For 18 crystals that contain zinc, the Debye temperature and Young's modulus were calculated with SevenNet-l3i5 using SevenNet 0.13.0, and the results are given in the table.

```
crystal       structure  elastic Debye temperature (K)  Young's modulus (GPa)
MgZnSi2GeO8          Cm                         559.69                 142.44
ZnCd2HgTe4         P3m1                         148.73                  33.78
Mg5Zn2O7           Immm                         686.51                 218.78
Mg3ZnF8            Cmmm                         531.49                 117.11
Mg4ZnO5            Immm                         723.32                 225.25
ZnCu3O4           Pm-3m                         417.34                 132.16
Zr4Ti4ZnAg3        I4mm                         247.20                  73.18
MgZn2CuO4          P3m1                         349.93                  77.40
MgSc3ZnAlO8         R3m                         630.97                 185.31
Ca4ZnO5            R-3m                         457.22                 107.38
MgZnCd2O4          Amm2                         316.70                  78.77
Zn6Al3GaO12          Cm                         471.36                 134.12
MgZnO2             P3m1                         467.57                 114.69
ZnCdGeSnO6           R3                         365.85                 110.17
MgZn4HgO6            Cm                         315.89                  82.93
Na6ZnAl2           C2/m                         217.83                  17.80
NbZn3        Cu3Au type                         312.54                 113.70
MgZnCd3Te5           Cm                         163.50                  34.79
```

A broad positive relation between Young's modulus and Debye temperature is seen: the crystals with a higher Young's modulus mostly show a higher Debye temperature. Counter to the trend, NbZn3 shows a Debye temperature of 312.54 K, which is lower than the 349.93 K found for MgZn2CuO4, even though NbZn3 has the higher Young's modulus (113.70 GPa against 77.40 GPa). Averaged over the 12 crystals that contain oxygen, the Young's modulus is 134.12 GPa. For the other crystals, the average is 65.06 GPa. Values of the Young's modulus range from 17.80 GPa for Na6ZnAl2 to 225.25 GPa for Mg4ZnO5. It should be kept in mind that such calculations do not establish whether each of these crystals can be synthesized. Some are known only as computed structures.